Here we look at 16 crystals of four elements. For each one, the table gives the elastic constant C44, transverse speed of sound and longitudinal speed of sound as calculated with PBE using the unnamed code.

```
crystal               C44 (GPa)  transverse speed of sound (km/s)  longitudinal speed of sound (km/s)
HfZn2SnO6 (R3)            71.39                              3.20                                 5.5
CdAg2GeSe4 (I-42m)        20.11                              1.63                                 3.5
NaSc2CuTe4 (P4/mmm)       18.70                              2.15                                 4.0
YSc2GaN4 (R3m)            80.37                              4.02                                 7.5
K2OsMoO6 (P4/mmm)         92.70                              4.19                                 7.3
ZnPbSeS (R3m)             10.28                              1.57                                 3.2
CaCdPF (P4/nmm)           13.89                              2.24                                 4.4
Sr2HfPbO6 (Fm-3m)         54.50                              3.04                                 5.5
SrAl2GaSi (P-3m1)         32.27                              2.75                                 5.0
La2Si3N4O3 (P-42_1m)      70.65                              4.08                                 7.3
CsLiCrO4 (F-43m)          18.63                              2.00                                 4.1
CsLiWO4 (F-43m)           18.64                              1.73                                 3.4
HfNbCrN3 (P3m1)           67.30                              3.20                                 6.1
LuScPt2Bi2 (R3m)          38.74                              1.85                                 3.5
ScAlGa2O6 (R3)            77.45                              4.17                                 7.8
NiSnPF (P4/mmm)           14.45                              2.23                                 4.3
```

The highest elastic constant C44 belongs to K2OsMoO6, at 92.70 GPa. At the other end sits ZnPbSeS, whose elastic constant C44 of 10.28 GPa is the lowest in the table. One trend stands out: when the transverse speed of sound is higher, the elastic constant C44 is in most cases higher too. Looking closely, CaCdPF and CdAg2GeSe4 do not fit the pattern. The transverse speed of sound is 2.24 km/s for CaCdPF and 1.63 km/s for CdAg2GeSe4, while the elastic constant C44 is 13.89 GPa for CaCdPF and 20.11 GPa for CdAg2GeSe4, so the elastic constant C44 of CaCdPF is lower. If we average separately, the 3 crystals that contain nitrogen reach a mean elastic constant C44 of 72.77 GPa, and the rest reach 37.06 GPa.